Ionisation energy, minimum direct gap and electron affinity across films that contain indium

Here are calculated ionisation energy, minimum direct gap and electron affinity for 16 films that contain indium. The calculations were done with r2SCAN in VASP. I used structures that had already been relaxed with PBEsol.

| crystal | crystal structure | film | ionisation energy (eV) | minimum direct gap (eV) | electron affinity (eV) |
|---|---|---|---|---|---|
| Al4InP5(11-20) | R3m | 7.8 Å | 5.912 | 1.87 | 4.2 |
| GaIn4Sb5(100) | Imm2 | 6.8 Å | 4.758 | 0.47 | 4.5 |
| Al5InN6(010) | C2/m | 13.3 Å | 4.536 | 0.70 | 3.8 |
| AlIn4As5(100) | I-4m2 | 8.5 Å | 5.200 | 1.31 | 3.9 |
| TaInO4(010) | P2/c | 5.8 Å | 7.457 | 3.59 | 4.0 |
| InP(110) | zinc blende | 10.4 Å | 5.406 | 1.54 | 4.1 |
| In3SbAs2(110) | – | 13 Å, Sb at the surface | 4.684 | 0.66 | 4.0 |
| AlInB2Sb4(010) | Cm | 10.1 Å | 4.639 | 0.49 | 4.4 |
| Ga2In3AsP4(010) | Imm2 | 4.1 Å | 5.201 | 1.56 | 3.6 |
| In2O3(001) | C2/c | 5.3 Å | 7.007 | 2.03 | 5.0 |
| InAs(110) | – | 13 Å, As at the surface | 5.090 | 0.91 | 4.2 |
| InBAsP(11-20) | P3m1 | 3.7 Å | 5.554 | 1.30 | 4.3 |
| InAlN2(010) | Pna2_1 | 6.6 Å | 5.732 | 1.67 | 4.1 |
| In3As2P(11-20) | P3m1 | 8.5 Å | 5.241 | 1.35 | 3.9 |
| Al3In2As5(11-20) | R3m | 8.3 Å | 5.444 | 1.75 | 4.0 |
| ScGaInN3(11-20) | P3m1 | 9.5 Å | 4.577 | 0.22 | 4.4 |

Minimum direct gap ranges from 0.22 eV for ScGaInN3(11-20) up to 3.59 eV for TaInO4(010). Crystals with a higher ionisation energy mostly have a larger minimum direct gap as well, though not in every case. One exception is InBAsP(11-20): its ionisation energy is higher than that of Ga2In3AsP4(010) (5.554 eV against 5.201 eV), yet its minimum direct gap is smaller (1.30 eV against 1.56 eV). I also found GaIn4Sb5(100) and Al5InN6(010) going against it. With 4.758 eV against 4.536 eV, GaIn4Sb5(100) has a higher ionisation energy than Al5InN6(010), while its minimum direct gap of 0.47 eV is smaller than that of Al5InN6(010), which is 0.70 eV. Mean minimum direct gap: 0.54 eV for the 3 crystals that contain antimony, 1.52 eV for all others.